The table below lists ionisation energy and minimum direct gap for 8 films that contain lithium. All values were calculated with PBE+D3(BJ) in CP2K. The crystal structures were relaxed beforehand with PBEsol.

```
crystal             crystal structure    film  ionisation energy (eV)  minimum direct gap (eV)
NaLiCl2(11-20)                   R-3m  11.3 Å                     6.5                      4.7
Na3LiAgBr2Cl3(100)               Imm2   7.9 Å                     5.5                      2.6
LiGaS2(100)                    Pna2_1   6.5 Å                     6.0                      2.5
LiAgF4(001)                    P2_1/c   4.0 Å                     8.4                      1.7
LiAgTe(110)              half-Heusler   6.9 Å                     4.4                      1.4
Li2SnN2(10-11)                  P-3m1   7.5 Å                     3.1                      0.9
LiZnN(110)               half-Heusler   6.9 Å                     2.9                      0.5
Sr2Li2TeC(100)                 Pmn2_1   8.2 Å                     2.3                      0.3
```

In most cases, a higher ionisation energy goes with a larger minimum direct gap. LiAgF4(001) and Na3LiAgBr2Cl3(100) go against this. LiAgF4(001) has the higher ionisation energy (8.4 eV against 5.5 eV), yet its minimum direct gap is smaller: 1.7 eV against 2.6 eV. The minimum direct gap of NaLiCl2(11-20) is the largest in the set (4.7 eV). The minimum direct gap of Sr2Li2TeC(100) is the smallest (0.3 eV).